We calculated the work function and net spin moment per atom of 6 films with (10-10) faces with r2SCAN+rVV10, using VASP. The results are summarized in the table. Structural relaxation was done beforehand, with PBEsol.

\begin{tabular}{lrrrr}
\hline
crystal & crystal structure & film & work function (eV) & net moment per atom (μB) \\
\hline
Cr3Te2Se(10-10) & – & 10 Å, Se at the surface & 4.7 & 2.00 \\
FePd(10-10) & NiAs type & 9.3 Å & 4.8 & 1.69 \\
Cr3Te2S(10-10) & – & 10 Å, S at the surface & 4.7 & 2.00 \\
CrTe(10-10) & – & 10 Å, Te at the surface & 4.6 & 1.99 \\
CrSb(10-10) & NiAs type & 10.3 Å & 5.1 & 1.52 \\
Ni(10-10) & hcp & 4.2 Å & 5.0 & 0.82 \\
\hline
\end{tabular}

The largest work function in the table belongs to CrSb(10-10), at 5.1 eV, and the smallest to CrTe(10-10), at 4.6 eV. Crystals with a larger work function tend to have a smaller net spin moment per atom. One exception is Cr3Te2Se(10-10). Its work function of 4.7 eV is larger than the 4.6 eV of CrTe(10-10), but its net spin moment per atom, 2.00 μB, is larger than that of CrTe(10-10), 1.99 μB. Taking only the 3 crystals that contain tellurium, the work function averages 4.7 eV. The remaining crystals average 5.0 eV.